I calculated the maximum atomic spin moments of 12 crystals that contain sulfur with LDA in SIESTA 5.4.2, and the table below lists the results. The structures are not relaxed at this level. I took them from a PBE relaxation done beforehand. Unlike the other columns, the mean atomic mass is not computed but read off the formula.

```
crystal            mean atomic mass (u)  max. spin moment of an atom (μB)
Cu2SeSO8 (Amm2)                   30.51                             0.424
CdCuSeSO8 (Cm)                    34.58                             0.551
NaCrS2 (R-3m)                     34.78                             3.064
MgCuS2 (P-6m2)                    37.99                             0.000
CaMnS3 (P6_3mc)                   38.24                             2.632
Cr4AlCuS8 (F-43m)                 39.64                             3.006
Fe3Co3S8 (R-3m)                   42.92                             1.371
MnZn4S5 (P3m1)                    47.68                             4.437
SrMnS3 (P6_3mc)                   47.75                             2.640
BaMnS3 (P6_3/mmc)                 57.69                             2.662
MnSnS2 (C2/m)                     59.44                             4.343
MnPtS2 (C2/m)                     78.53                             4.231
```

MnZn4S5 has the largest maximum atomic spin moment in the table (4.437 μB), and MgCuS2 has the smallest maximum atomic spin moment (0.000 μB). On the whole the mean atomic mass goes up with the maximum atomic spin moment, with some exceptions. NaCrS2 and Fe3Co3S8 do not fit the trend: maximum atomic spin moment 3.064 μB against 1.371 μB, yet mean atomic mass 34.78 u against 42.92 u, so the mean atomic mass of NaCrS2 is lower. I split the table: the 4 crystals that contain copper average 0.995 μB in maximum atomic spin moment, the remaining ones 3.172 μB.